**Point defects in crystals that contain tin, maximum shift of a host atom and outward shift of the neighbours**

I calculated the maximum shift of a host atom and outward shift of the neighbours of 16 point defects in crystals that contain tin with PBEsol in VASP, and the table below lists the results.

```
crystal,crystal structure,defect,max. shift of a host atom (Å),mean outward shift of neighbours (Å)
Ta6SnPb,Pm-3,"Ta-on-Sn antisite, cell of 32 atoms",0.033,0.0
SnO2,P4_2/mnm,"Sn vacancy, cell of 23 atoms",0.095,0.1
SiGeSn2,R3m,"Sn-on-Ge antisite, cell of 28 atoms",0.131,0.1
TiCo2Sn,Heusler,"Sn-on-Co antisite, cell of 32 atoms",0.159,0.1
MgRuSn4,I4/mcm,"Ru-on-Mg antisite, cell of 24 atoms",0.160,-0.1
Si3Sn,P-4m2,"Sn-on-Si antisite (next to 4 Si), cell of 32 atoms",0.185,0.2
GeSnSeS,R3m,"S vacancy, cell of 27 atoms",0.200,-0.1
Sn3TeSe2,P-3m1,"Sn vacancy (next to 3 Se and 3 Te), cell of 23 atoms",0.209,0.0
Ti2MnSnO6,R3,"Mn-on-Sn antisite, cell of 40 atoms",0.294,-0.2
Zn3CdSn2O8,Imm2,"O vacancy (next to 1 Cd, 1 Sn and 2 Zn), cell of 27 atoms",0.377,-0.1
Si2GeSnC2,P3m1,"C vacancy (next to 1 Si), cell of 23 atoms",0.446,-0.4
Hf2GeSnO8,Cmmm,"O vacancy (next to 1 Ge and 2 Hf), cell of 23 atoms",0.635,-0.2
Si4Ge3Sn2C3,P3m1,"C vacancy (site 2 of 3), cell of 35 atoms",0.809,-0.8
Si5GeSnC5,Cm,"Si vacancy (site 5 of 5), cell of 35 atoms",1.791,0.0
Si4SnC,P3m1,"Si vacancy (next to 3 C and 1 Si), −1.6% biaxial strain in the (0001) plane, cell of 23 atoms",1.891,-0.4
Si3Ge3Sn2,Cm,"Ge vacancy (next to 2 Ge and 2 Si), cell of 31 atoms",2.060,-0.6
```

In this set the maximum shift of a host atom is smallest for the Ta-on-Sn antisite in Ta6SnPb (0.033 Å) and largest for the Ge vacancy in Si3Ge3Sn2 (2.060 Å). There is a tendency for the maximum shift of a host atom to be smaller in crystals whose outward shift of the neighbours is larger, but it does not hold for every pair. An exception I find is the Sn-on-Si antisite in Si3Sn, whose outward shift of the neighbours (0.2 Å) is larger than that of the Ta-on-Sn antisite in Ta6SnPb (0.0 Å) while its maximum shift of a host atom (0.185 Å) is larger than that of the Ta-on-Sn antisite in Ta6SnPb (0.033 Å). Another case that does not fit is the Si vacancy in Si5GeSnC5 compared with the Mn-on-Sn antisite in Ti2MnSnO6. The outward shift of the neighbours of the Si vacancy in Si5GeSnC5 is larger (0.0 Å for the Si vacancy in Si5GeSnC5, -0.2 Å for the Mn-on-Sn antisite in Ti2MnSnO6), while its maximum shift of a host atom is larger (1.791 Å for the Si vacancy in Si5GeSnC5, 0.294 Å for the Mn-on-Sn antisite in Ti2MnSnO6). Mean maximum shift of a host atom: 1.234 Å over the 4 crystals that contain carbon, 0.378 Å over the rest.